Table of net spin moment per atom, volume per atom, degree of spin polarisation near the Fermi level and density of states near the Fermi level for crystals that contain manganese

This table holds net spin moment per atom, volume per atom, degree of spin polarisation near the Fermi level and density of states near the Fermi level for 9 crystals that contain manganese. The values come from SCAN calculations run in VASP 6.6.1.

<table>
<tr><th>crystal</th><th>net moment per atom (μB)</th><th>volume per atom (Å³)</th><th>degree of spin polarisation (%)</th><th>DOS within 0.2 eV of the Fermi level (states/eV per atom)</th></tr>
<tr><td>Ti2MnOs (Heusler)</td><td>0.13</td><td>13.8</td><td>55</td><td>0.531</td></tr>
<tr><td>Li2MgMnPd4 (R-3m)</td><td>0.57</td><td>14.0</td><td>1</td><td>0.211</td></tr>
<tr><td>MnFe2Si (Heusler)</td><td>0.75</td><td>10.5</td><td>100</td><td>0.904</td></tr>
<tr><td>MnAu4 (I4/m)</td><td>0.86</td><td>16.5</td><td>4</td><td>0.283</td></tr>
<tr><td>MnCoNi6 (R-3m)</td><td>1.17</td><td>10.9</td><td>72</td><td>1.071</td></tr>
<tr><td>MnNi3 (Cu3Au type)</td><td>1.38</td><td>11.0</td><td>23</td><td>0.452</td></tr>
<tr><td>MnCo (CsCl type)</td><td>2.06</td><td>11.4</td><td>74</td><td>0.780</td></tr>
<tr><td>MnPd (CsCl type)</td><td>2.27</td><td>15.0</td><td>46</td><td>0.504</td></tr>
<tr><td>MnNi (CsCl type)</td><td>2.41</td><td>12.3</td><td>36</td><td>0.478</td></tr>
</table>

There is a tendency for the volume per atom to be smaller in crystals whose density of states near the Fermi level is higher. Ti2MnOs and MnNi3 go against this. The density of states near the Fermi level is 0.531 states/eV per atom for Ti2MnOs and 0.452 states/eV per atom for MnNi3, while the volume per atom is 13.8 Å³ for Ti2MnOs and 11.0 Å³ for MnNi3, so Ti2MnOs has the larger volume per atom despite its higher density of states near the Fermi level. Of the crystals in the table, 3 contain nickel. Their mean volume per atom is 11.4 Å³, and that of the others is 13.5 Å³. The largest volume per atom in the table belongs to MnAu4, at 16.5 Å³. At the other end is MnFe2Si, with 10.5 Å³.